**Sheets that contain selenium and their calculated ionisation energy, minimum direct gap and electron affinity**

The table lists the ionisation energy, minimum direct gap and electron affinity of 10 sheets that contain selenium, as calculated with vdW-DF-cx in VASP. Before these calculations, the structures were relaxed with PBE+D3(BJ).

\begin{tabular}{lrrrr}
\hline
crystal & form & ionisation energy (eV) & minimum direct gap (eV) & electron affinity (eV) \\
\hline
GeSn2Se6 & 3 layers & 5.86 & 0.250 & 5.6 \\
ZrHf2Se6 & single layer & 5.58 & 0.534 & 5.2 \\
SnSe2 & 5 layers & 5.90 & 0.774 & 5.5 \\
In2SeS & 4 layers & 5.66 & 0.831 & 4.9 \\
WMoSe4 & 2 layers & 5.13 & 1.311 & 4.0 \\
Mo2Se3S & 2 layers & 5.51 & 1.315 & 4.4 \\
PtSe2 & single layer & 5.76 & 1.526 & 4.4 \\
WSe2 & 3 layers & 4.99 & 1.593 & 3.9 \\
GeAsSe & 3 layers & 5.62 & 1.660 & 4.1 \\
Al2TeSe & 2 layers & 5.42 & 1.880 & 4.0 \\
\hline
\end{tabular}

As a general tendency, the electron affinity is smaller where the minimum direct gap is larger. An exception is found in PtSe2 and WMoSe4: although the minimum direct gap of PtSe2 is larger (1.526 eV against 1.311 eV), its electron affinity is larger than that of WMoSe4 (4.4 eV against 4.0 eV). Among these crystals, the minimum direct gap of Al2TeSe is the largest, at 1.880 eV. That of GeSn2Se6 is the smallest, at 0.250 eV.